For 10 crystals that contain oxygen, the net spin moments per atom were calculated with MS2, using VASP. The results are gathered in the table below. The crystal structures were relaxed beforehand with PBE, a different method from the one used for these values. We should keep in mind that the mean atomic mass is taken from the formula. It is not a calculated result.

| crystal | net moment per atom (μB) | mean atomic mass (u) |
|---|---|---|
| Na2IrO3 (C2/m) | 0.17 | 48 |
| TiVO4 (I-4m2) | 0.17 | 27 |
| Ba2LaFeO6 (Fm-3m) | 0.30 | 57 |
| Cr3SiO8 (Pmmm) | 0.50 | 26 |
| NbVO4 (I4_1md) | 0.33 | 35 |
| VO2 (rutile) | 0.33 | 28 |
| Cr3SnO8 (Pmmm) | 0.50 | 34 |
| Cr3GeO8 (Pmmm) | 0.50 | 30 |
| HfTiWMoO8 (Pmmm) | 0.26 | 53 |
| GdScO3 (Pnma) | 1.40 | 50 |

No clear connection between the net spin moment per atom and the mean atomic mass can be seen among the crystals listed.